Calculated values, PBE in VASP 6.6.1: density and lattice parameter a for 9 crystals with the antifluorite structure, one row per crystal. The mean atomic mass is not a result of the calculations. It follows from the formula.

| crystal | density (g/cm³) | a (Å) | mean atomic mass (u) |
|---|---|---|---|
| Si2As | 3.8 | 6.1428 | 43.70 |
| Ti2Co | 5.3 | 5.7867 | 51.56 |
| Mn2Zn | 5.8 | 5.8648 | 58.42 |
| Ge2As | 5.4 | 6.4873 | 73.39 |
| As2Se | 5.4 | 6.5418 | 76.27 |
| Sn2As | 5.9 | 7.0731 | 104.11 |
| Hg2P | 9.8 | 6.6342 | 144.05 |
| Re2Br | 14.6 | 5.9093 | 150.77 |
| Pb2As | 8.4 | 7.2771 | 163.11 |

The mean atomic mass and the lattice parameter a tend to rise together in this table, although a few rows break the pattern. Re2Br and As2Se do not fit the trend: mean atomic mass 150.77 u against 76.27 u, yet lattice parameter a 5.9093 Å against 6.5418 Å, so the lattice parameter a of Re2Br is smaller. Mn2Zn and Si2As likewise do not fit. I get a higher mean atomic mass for Mn2Zn (58.42 u) than for Si2As (43.70 u), and still the lattice parameter a of Mn2Zn (5.8648 Å) is smaller than that of Si2As (6.1428 Å). I split the table: the 5 crystals that contain arsenic average 6.7044 Å in lattice parameter a, the remaining ones 6.0488 Å.

I expect the PBE volumes to be slightly too large and the densities slightly too low.